We calculate the minimum direct gaps of 15 crystals that contain oxygen with r2SCAN, using VASP, and collect the results below. We relax all structures with PBEsol before these calculations. The mean atomic mass column reflects the formula of each crystal, not a computed value.

| crystal | structure | mean atomic mass (u) | minimum direct gap (eV) |
|---|---|---|---|
| NaScZr2O6 | Pmm2 | 34.6 | 3.9 |
| LaP3O9 | C222_1 | 28.9 | 5.8 |
| BaZrAl2O6 | Imm2 | 37.9 | 3.8 |
| ScBiO3 | cubic perovskite | 60.4 | 1.4 |
| CdSeO4 | Pmn2_1 | 42.6 | 2.9 |
| Ba2AgIO6 | Fm-3m | 60.5 | 0.3 |
| YAl2InO6 | Cm | 35.4 | 3.9 |
| ScNbGe2O8 | I-4 | 34.3 | 3.4 |
| ZnCdO2 | Pmmn | 52.4 | 0.5 |
| LaMg2NbO6 | Fm-3m | 37.6 | 0.9 |
| CdP2O6 | P-31m | 30.0 | 5.3 |
| SiGeN2O | P2_1 | 28.9 | 4.5 |
| Sr3ZrTiO7 | I4mm | 42.8 | 2.6 |
| Zr3SiO8 | C2/m | 35.8 | 3.0 |
| KTi2AlO6 | Pmm2 | 25.8 | 3.8 |

The minimum direct gap and the mean atomic mass mostly move in opposite directions across the table. CdP2O6 and KTi2AlO6 go the other way. CdP2O6 has the larger minimum direct gap, 5.3 eV against 3.8 eV, and still its mean atomic mass is higher, 30.0 u against 25.8 u. The minimum direct gap ranges from 0.3 eV for Ba2AgIO6 up to 5.8 eV for LaP3O9.

Some of these crystals exist only on paper, and calculations of this kind do not show whether all of them can be made.